We report here the minimum direct gaps of 11 crystals that contain tin, as calculated at the DD-RSH-CAM level in VASP 6.6.1. All calculations were carried out on structures relaxed beforehand with HSE06. It should be borne in mind that the mean atomic mass is determined by the formula and not by the calculations. Calculations of this kind do not show whether all of these crystals can be made, and some of them exist only on paper.

```json
[
  {"crystal": "Mg2SiSnAs4", "structure": "I-4", "minimum direct gap (eV)": 1.8, "mean atomic mass (u)": 61.9},
  {"crystal": "SnS2", "structure": "Fd-3m", "minimum direct gap (eV)": 2.7, "mean atomic mass (u)": 60.9},
  {"crystal": "ZrSnPb2O6", "structure": "Pmm2", "minimum direct gap (eV)": 4.6, "mean atomic mass (u)": 72.0},
  {"crystal": "Si5SnN8", "structure": "Pm", "minimum direct gap (eV)": 5.7, "mean atomic mass (u)": 26.5},
  {"crystal": "BaSnO3", "structure": "R-3", "minimum direct gap (eV)": 6.1, "mean atomic mass (u)": 60.8},
  {"crystal": "Sr2SnO4", "structure": "I4/mmm", "minimum direct gap (eV)": 6.3, "mean atomic mass (u)": 51.1},
  {"crystal": "Ca2SnO4", "structure": "I4/mmm", "minimum direct gap (eV)": 6.4, "mean atomic mass (u)": 37.6},
  {"crystal": "SnO2", "structure": "I-42d", "minimum direct gap (eV)": 6.7, "mean atomic mass (u)": 50.2},
  {"crystal": "Li8TiSnO8", "structure": "Amm2", "minimum direct gap (eV)": 7.2, "mean atomic mass (u)": 19.4},
  {"crystal": "Li8GeSnO8", "structure": "Amm2", "minimum direct gap (eV)": 7.2, "mean atomic mass (u)": 20.8},
  {"crystal": "Li8SiSnO8", "structure": "Amm2", "minimum direct gap (eV)": 7.5, "mean atomic mass (u)": 18.4}
]
```

Of the crystals considered, Li8SiSnO8 has the largest minimum direct gap, at 7.5 eV, whereas Mg2SiSnAs4, at 1.8 eV, has the smallest. The mean atomic mass broadly decreases as the minimum direct gap increases across the table. This tendency is not without exceptions. Sr2SnO4 has a larger minimum direct gap than Si5SnN8 (6.3 eV against 5.7 eV), yet its mean atomic mass is higher (51.1 u against 26.5 u).